## Density of states near the Fermi level and work function of films with (100) faces that contain silicon

Using Quantum ESPRESSO and PBEsol, the density of states near the Fermi level and work function were calculated for 7 films with (100) faces that contain silicon, as listed in the table below. Before these calculations, all structures had been relaxed with PBE.

| crystal | crystal structure | film | DOS within 0.2 eV of the Fermi level (states/eV per atom) | work function (eV) |
|---|---|---|---|---|
| VReSi4(100) | C2/m | 3.9 Å | 1.391 | 4.55 |
| BaY2Si3(100) | – | 8 Å, Y at the surface | 1.083 | 3.85 |
| BaSi(100) | – | 8 Å, Ba at the surface | 0.860 | 3.10 |
| CoCuSi2(100) | Pmn2_1 | 10.2 Å | 0.457 | 4.65 |
| NiPtSi2(100) | Pmn2_1 | 8.8 Å | 0.443 | 4.96 |
| Pd2SiGe(100) | Pmn2_1 | 5.2 Å | 0.365 | 4.62 |
| PtSi(100) | Pnma | 11.3 Å | 0.288 | 5.04 |

The density of states near the Fermi level ranges from 0.288 states/eV per atom for PtSi(100) up to 1.391 states/eV per atom for VReSi4(100). In general, where the work function is larger, the density of states near the Fermi level is lower, with some exceptions. VReSi4(100) and BaSi(100) go against this: VReSi4(100) has a work function of 4.55 eV and BaSi(100) one of 3.10 eV, but the density of states near the Fermi level is 1.391 states/eV per atom for VReSi4(100) and 0.860 states/eV per atom for BaSi(100), so that of VReSi4(100) is higher.